In SevenNet, with SevenNet-0, the volume per atom, formation energy and density were calculated for 9 crystals of space group P4/mmm, and the table reports the results. The column of mean atomic mass needs no calculation, since it follows from the formula.

```
crystal    volume per atom (Å³)  mean atomic mass (u)  formation energy (eV/atom)  density (g/cm³)
TaW2Mo                   16.486                 161.1                      −0.172             16.2
Y2In8Co                  23.650                 105.0                      −0.331              7.4
Ce2InRuO6                13.402                  59.2                      −1.974              7.3
GaInAs2                  22.934                  83.6                       0.095              6.1
Sc3GaN4                  11.041                  32.6                      −1.497              4.9
SrEuS2                   26.976                  75.9                      −2.142              4.7
ScAlN2                   10.129                  25.0                      −1.456              4.1
GaHF2                    12.732                  27.2                      −1.551              3.5
K5I2N                    38.778                  57.9                      −0.576              2.5
```

The density ranges from 2.5 g/cm³ for K5I2N to 16.2 g/cm³ for TaW2Mo. Crystals with a higher mean atomic mass mostly have a higher density as well. Compare K5I2N and ScAlN2. Although the mean atomic mass of K5I2N is higher (57.9 u against 25.0 u), its density (2.5 g/cm³) is lower than the 4.1 g/cm³ of ScAlN2. The lower density of K5I2N comes from its volume per atom of 38.778 Å³, compared with 10.129 Å³ for ScAlN2. This outweighs the greater mass of its atoms. Of the entries, 3 contain nitrogen, and their mean density is 3.8 g/cm³, compared with 7.5 g/cm³ for the remaining crystals.